Calculated band gap, electron affinity and ionisation energy of films that contain mercury

The table lists the band gap, electron affinity and ionisation energy of 7 films that contain mercury, calculated with LDA in SIESTA. All structures were first relaxed using r2SCAN.

| crystal | crystal structure | film | band gap (eV) | electron affinity (eV) | ionisation energy (eV) |
|---|---|---|---|---|---|
| Zn2CdHg3Se3S3(10-10) | P31m | 18.5 Å | 0.782 | 4.8 | 5.559 |
| Mg3HgSe2S2(11-20) | P3m1 | 4.1 Å | 2.575 | 3.5 | 6.027 |
| Zn2HgTe3(11-20) | P3m1 | 6.6 Å | 1.535 | 3.8 | 5.382 |
| Cd5HgS6(010) | Cm | 12.6 Å | 1.282 | 4.6 | 5.920 |
| CdHgSeS(11-20) | P3m1 | 6.4 Å | 1.692 | 4.4 | 6.060 |
| MgHgTe2(11-20) | R3m | 9.2 Å | 1.480 | 4.1 | 5.590 |
| CdHg2Te3(11-20) | P3m1 | 4.6 Å | 1.740 | 3.7 | 5.432 |

Of all the entries, Zn2CdHg3Se3S3(10-10) has the largest electron affinity, at 4.8 eV. The smallest is that of Mg3HgSe2S2(11-20), at 3.5 eV. There is a general tendency for the electron affinity to decrease as the band gap increases. The tendency does not hold for CdHgSeS(11-20) and Zn2HgTe3(11-20). Although CdHgSeS(11-20) has the larger band gap of the two (1.692 eV, 1.535 eV), its electron affinity of 4.4 eV is larger than the 3.8 eV of Zn2HgTe3(11-20). Crystals that contain cadmium (4 of them) have an average electron affinity of 4.4 eV, and the others one of 3.8 eV.